### Calculated values: densities of states near the Fermi level of crystals that contain hafnium

For 14 crystals that contain hafnium, the table gives the densities of states near the Fermi level as calculated with PBE in CP2K 2026.2. Before the calculations, each structure was relaxed with PBEsol. Unlike the other columns, the mean atomic mass follows directly from the formula.

```
crystal     structure  DOS within 0.2 eV of the Fermi level (states/eV per atom)  mean atomic mass (u)
ZrHfC2           Pmmn                                                      0.141                 73.43
Hf2CuAuSi4      P-4m2                                                      0.388                 91.23
ScHfIr4         F-43m                                                      0.689                165.39
HfRuP           P-62m                                                      0.585                103.51
ZrHf2NbSi4       Pmmm                                                      0.482                 81.68
HfVRe            Imma                                                      0.499                138.55
ScHfFe4         F-43m                                                      0.625                 74.47
Hf3Ge2SnC2       Pmm2                                                      0.469                102.93
Hf3Nb3Si2         R32                                                      1.204                108.79
HfMoSiC           R3m                                                      0.393                 78.63
Zr4HfCN4          R3m                                                      0.316                 61.14
Hf2Nb2VC5         R3m                                                      0.338                 65.38
HfTiSi2        P2_1/m                                                      0.267                 70.63
ZrHf2NbN4        Cmmm                                                      0.360                 74.64
```

As a tendency, a higher density of states near the Fermi level is found together with a higher mean atomic mass. Compared with ScHfFe4, Hf2CuAuSi4 has the higher mean atomic mass (91.23 u against 74.47 u), yet its density of states near the Fermi level is lower, at 0.388 states/eV per atom against 0.625 states/eV per atom. ZrHfC2 and Zr4HfCN4 also run counter to the trend, with mean atomic mass values of 73.43 u and 61.14 u but density of states near the Fermi level values of 0.141 states/eV per atom and 0.316 states/eV per atom, respectively, i.e., a higher mean atomic mass but a lower density of states near the Fermi level for ZrHfC2. ZrHfC2 and ScHfFe4 have nearly the same mean atomic mass (73.43 u and 74.47 u) but clearly different values of density of states near the Fermi level (0.141 states/eV per atom and 0.625 states/eV per atom). The 5 crystals that contain carbon have a mean density of states near the Fermi level of 0.331 states/eV per atom, the others one of 0.567 states/eV per atom.